**The band gap, ionisation energy and electron affinity of films with (0001) faces**

Using CP2K 2026.2 with PBE, the band gap, ionisation energy and electron affinity were computed for 14 films with (0001) faces. The table below summarises the results. The structures used here had previously been relaxed with PBEsol.

| crystal | crystal structure | film | band gap (eV) | ionisation energy (eV) | electron affinity (eV) |
|---|---|---|---|---|---|
| SnO2(0001) | P3_221 | 8.3 Å | 1.879 | 7.3 | 5.425 |
| Sn3N4(0001) | P6_3/m | 3.4 Å | 1.217 | 6.3 | 5.061 |
| GeO2(0001) | P3_221 | 15.2 Å | 3.485 | 8.4 | 4.880 |
| SiO2(0001) | P3_221 | 7.3 Å | 3.875 | 8.6 | 4.706 |
| In2O3(0001) | R-3c | 4.8 Å | 1.250 | 5.6 | 4.389 |
| RbMo3Te3(0001) | P6_3/m | 4.6 Å | 0.186 | 4.5 | 4.281 |
| Ga2O3(0001) | R-3c | 6.7 Å | 3.123 | 7.3 | 4.170 |
| LiNbO3(0001) | R-3 | 9.5 Å | 4.054 | 6.9 | 2.895 |
| LaCl3(0001) | P6_3/m | 6.5 Å | 4.062 | 6.8 | 2.693 |
| Sr3GaN3(0001) | P6_3/m | 8.1 Å | 0.747 | 3.4 | 2.648 |
| Na3Sb(0001) | P6_3/mmc | 14.2 Å | 0.599 | 2.9 | 2.252 |
| Li3Bi(0001) | P6_3/mmc | 8.5 Å | 0.892 | 3.0 | 2.114 |
| MgTiO3(0001) | R-3 | 4.6 Å | 3.492 | 4.9 | 1.453 |
| ScGa3O6(0001) | – | 9 Å, Sc at the surface | 2.649 | 3.9 | 1.218 |

The largest band gap in the table was that of LaCl3(0001) (4.062 eV), and the smallest was that of RbMo3Te3(0001) (0.186 eV). The table showed a tendency for the band gap to be larger in crystals where the ionisation energy was higher. Compared with MgTiO3(0001), SnO2(0001) had a higher ionisation energy, 7.3 eV against 4.9 eV, and yet a smaller band gap, 1.879 eV against 3.492 eV, contrary to the tendency.